Listed below are 17 crystals of two elements with their density and mean nearest-neighbour distance, calculated in UPET at the PET-OMat-S level. The calculations do not determine the mean atomic mass, which the formula gives.

```
crystal    structure  mean atomic mass (u)  density (g/cm³)  mean nearest-neighbour distance (Å)
Li2O3          Pn-3m                 12.38              2.3                               1.9360
YC2           P6/mmm                 37.64              6.2                               2.0206
VIr             Cmmm                121.58             14.6                               2.5164
ZnSe          P6_222                 72.18              5.6                               2.5201
BeAu2         I4/mmm                134.32             15.3                               2.5232
InS             Pnma                 73.44              5.0                               2.6027
Mn2Al5        P4/mbm                 34.97              4.0                               2.6056
AgCl        wurtzite                 71.66              4.3                               2.6131
Os3Si          Fm-3m                149.69             17.5                               2.6422
Li2Ga           Cmcm                 27.87              3.0                               2.6636
Zr2Cu           C2/m                 82.00              7.0                               2.6770
HfAl3         I4/mmm                 64.86              6.3                               2.8296
LaPd2         P6/mmm                117.25              8.5                               2.8341
Zr5Sn3      P6_3/mcm                101.53              7.4                               2.9199
Ti3In     Cu3Au type                 64.61              5.9                               2.9462
MgCd       CsCl type                 68.36              5.2                               3.0434
LaMg2    cubic Laves                 62.51              3.7                               3.2837
```

Within this table, knowing the mean nearest-neighbour distance of a crystal does not indicate its mean atomic mass. For InS and Os3Si, the mean nearest-neighbour distance nearly coincides (2.6027 Å, 2.6422 Å), while the mean atomic mass separates them (73.44 u, 149.69 u).